We calculated band gap, formation energy and mean nearest-neighbour distance for 13 crystals of space group Pmm2 that contain oxygen with PBEsol, using VASP. The table gives the results.

\begin{tabular}{lrrr}
\hline
crystal & band gap (eV) & formation energy (eV/atom) & mean nearest-neighbour distance (Å) \\
\hline
SrHfTiPbO6 & 2.362 & -2.9518 & 2.0613 \\
Nb2O5 & 1.365 & -2.7204 & 1.9166 \\
TaPb2AsO6 & 0.000 & -1.7471 & 2.0046 \\
Hf3GeO8 & 2.075 & -3.0770 & 1.9491 \\
LiInPb2O6 & 0.000 & -1.0972 & 2.0733 \\
Mg2ZrTiO6 & 2.585 & -2.8482 & 1.9215 \\
VPb2AsO6 & 0.000 & -1.5955 & 1.9392 \\
W3MoO12 & 0.324 & -2.1551 & 1.8265 \\
ZrPbBi2O6 & 0.784 & -1.7197 & 2.1363 \\
NbPb2AsO6 & 0.000 & -1.7069 & 1.9969 \\
SrCaHfTiO6 & 2.743 & -3.3357 & 2.0375 \\
TaSi2GeO8 & 0.000 & -2.2315 & 1.8104 \\
CaTi2SnO6 & 1.727 & -2.8312 & 1.9435 \\
\hline
\end{tabular}

Separating the 4 crystals that contain titanium gives a mean band gap of 2.354 eV for them and 0.505 eV for the rest. Where the formation energy is higher, the band gap is mostly smaller. One exception is ZrPbBi2O6 compared with TaSi2GeO8: its formation energy is higher (-1.7197 eV/atom against -2.2315 eV/atom), but its band gap is larger (0.784 eV against 0.000 eV). The formation energy is higher for Mg2ZrTiO6 (-2.8482 eV/atom) than for Hf3GeO8 (-3.0770 eV/atom), but the band gap is larger for Mg2ZrTiO6 (2.585 eV) than for Hf3GeO8 (2.075 eV), so this pair is another exception.